# Calculated band gaps of crystals that contain carbon

For this report, the band gaps of 6 crystals that contain carbon were calculated with GAM using VASP, and the results are collected in the following table. The crystal structures used here had already been relaxed with r2SCAN+rVV10 before these calculations were carried out. While the other values come from the calculations, the mean atomic mass is fixed by the formula of each crystal.

| crystal | structure | band gap (eV) | mean atomic mass (u) |
|---|---|---|---|
| Se2C | CdI2 type | 0.00 | 56.65 |
| CO2 | rutile | 6.63 | 14.67 |
| CO2 | Cmce | 6.66 | 14.67 |
| Se2C | rutile | 2.08 | 56.65 |
| CO2 | P4_2/mnm | 6.63 | 14.67 |
| CO2 | R-3c | 6.71 | 14.67 |

The band gap ranges from 0.00 eV for Se2C (CdI2 type), which has the smallest band gap, up to 6.71 eV for CO2 (R-3c), which has the largest band gap. The band gap and the mean atomic mass appear to be inversely linked, since a larger band gap generally comes with a lower mean atomic mass in this set.